Comparing minimum direct gap and effective electron mass among crystals that contain aluminium

Below, 20 crystals that contain aluminium are compared by their minimum direct gap and effective electron mass, each calculated with mBJ as implemented in VASP. The geometries were taken from an earlier relaxation carried out with PBEsol.

| crystal | minimum direct gap (eV) | electron mass (mₑ) |
|---|---|---|
| AlNO4 (P3_221) | 7.97 | 0.8 |
| NaAlH4 (P4_2/nmc) | 6.65 | 0.8 |
| AlGaO3 (R3c) | 5.97 | 0.4 |
| ScAlO3 (R32) | 5.86 | 2.7 |
| Al3InO6 (R3) | 5.66 | 0.4 |
| LuTa2AlO8 (P2) | 5.24 | 2.2 |
| MgAlInO4 (R3m) | 4.81 | 0.4 |
| LaScAl2O6 (Imm2) | 4.78 | 4.5 |
| TaAlO4 (P2_1) | 4.37 | 2.7 |
| Al3Ga4N7 (R3m) | 3.43 | 0.3 |
| SrZrAl2O6 (P4/mmm) | 3.21 | 0.8 |
| Al5As2P3 (R3m) | 2.87 | 0.4 |
| AlInP2 (P3m1) | 2.39 | 0.4 |
| Al2Ga2Bi2S9 (Pbam) | 2.05 | 0.4 |
| AlGaInP3 (P3m1) | 2.00 | 0.2 |
| Al2BP3 (I-4m2) | 1.77 | 0.4 |
| Al2GaIn2N5 (R3m) | 1.69 | 0.2 |
| Ga3AlAs4 (R3m) | 1.67 | 0.1 |
| Al2SbAs (Cm) | 1.27 | 0.2 |
| Al2GaSb2P (P3m1) | 0.80 | 0.2 |

The largest minimum direct gap in the table belongs to AlNO4 (7.97 eV), and the smallest to Al2GaSb2P (0.80 eV). Broadly, crystals with a larger minimum direct gap also tend to have a larger effective electron mass.

Still, there are departures from the trend, such as AlGaO3 and TaAlO4. Here AlGaO3 has the larger minimum direct gap, at 5.97 eV against 4.37 eV, while its effective electron mass is smaller, at 0.4 mₑ against 2.7 mₑ. The mean minimum direct gap is 5.32 eV among the 9 crystals that contain oxygen and 2.42 eV among the rest. A close match in minimum direct gap does not guarantee a similar effective electron mass. For AlGaO3 and ScAlO3, the minimum direct gap is 5.97 eV and 5.86 eV, while the effective electron mass is 0.4 mₑ and 2.7 mₑ.